### Crystals of space group R-3m, elastic constant C11 and density

Calculated elastic constant C11 and density of 16 crystals of space group R-3m are given below. Method: PET-OMat-S. Program: UPET. The column of mean atomic mass follows directly from each formula.

```
crystal	C11 (GPa)	density (g/cm³)	mean atomic mass (u)
InCuTe2	75	7.136	108
Ba2PI	44	4.332	108
Zn4CdFeAu2	148	10.746	103
Sn8Te4SeS3	75	5.834	102
In2SbP	82	6.315	96
Rb3Ag3As2	28	4.769	91
BeSnSe2	72	5.721	71
CsLaCl4	34	3.297	69
Zn2Cu5	187	8.527	64
CuAg2O2	174	8.291	62
VSn3S8	66	3.929	55
SrZrN2	294	5.824	52
VMoC2	522	7.307	43
Sc6InN7	387	4.875	34
ZnSiN2	484	5.735	30
VAlC2	449	4.564	25
```

Mean atomic mass and elastic constant C11 tend to move in opposite directions: where mean atomic mass is higher, elastic constant C11 is mostly lower. Zn4CdFeAu2 and CsLaCl4 depart from this. The mean atomic mass of Zn4CdFeAu2 is higher (103 u against 69 u), but its elastic constant C11 is higher (148 GPa against 34 GPa). The same departure occurs for InCuTe2 relative to Rb3Ag3As2: with mean atomic mass at 108 u against 91 u, the elastic constant C11 of InCuTe2 is higher, at 75 GPa against 28 GPa. Crystals that contain nitrogen (3 of them) average 388 GPa in elastic constant C11. The remaining crystals average 150 GPa. Of the crystals listed, VMoC2 has the highest elastic constant C11 and Rb3Ag3As2 the lowest.